### Comparison of surface energy, density of states near the Fermi level and work function across films with (010) faces

The table below lists the surface energy, density of states near the Fermi level and work function of 8 films with (010) faces, as calculated with LDA in SIESTA.

```
crystal       crystal structure    film  surface energy (J/m²)  DOS within 0.2 eV of the Fermi level (states/eV per atom)  work function (eV)
PdS2(010)                  Pbca  11.2 Å                   0.86                                                       0.29                5.18
Li2CuO2(010)               Immm   3.6 Å                   0.91                                                       0.13                3.24
KYAl8(010)                 C2/m   4.3 Å                   1.05                                                       0.60                3.58
NiPdSi2(010)             Pmn2_1  10.9 Å                   2.16                                                       0.32                4.84
Hf4ZnSn(010)               C2/m   5.4 Å                   2.28                                                       1.12                3.55
ZrNiSi2(010)             Pmn2_1  11.4 Å                   2.55                                                       0.48                3.21
TiNbMo2(010)               Imm2   6.6 Å                   2.99                                                       1.30                4.35
VNi2(010)                  Immm   3.5 Å                   3.71                                                       2.11                4.56
```

The surface energy ranges from 0.86 J/m² for PdS2(010) to 3.71 J/m² for VNi2(010). As a rule, though not without exceptions, the surface energy is higher for those crystals whose density of states near the Fermi level is higher. If PdS2(010) is compared with Li2CuO2(010), the tendency is seen to be reversed. The density of states near the Fermi level of PdS2(010) (0.29 states/eV per atom) is higher than that of Li2CuO2(010) (0.13 states/eV per atom), whereas its surface energy (0.86 J/m²) is lower than that of Li2CuO2(010) (0.91 J/m²). The table may be divided into the 3 crystals that contain nickel and the others. The mean surface energy is 2.81 J/m² in the first group and 1.62 J/m² in the second.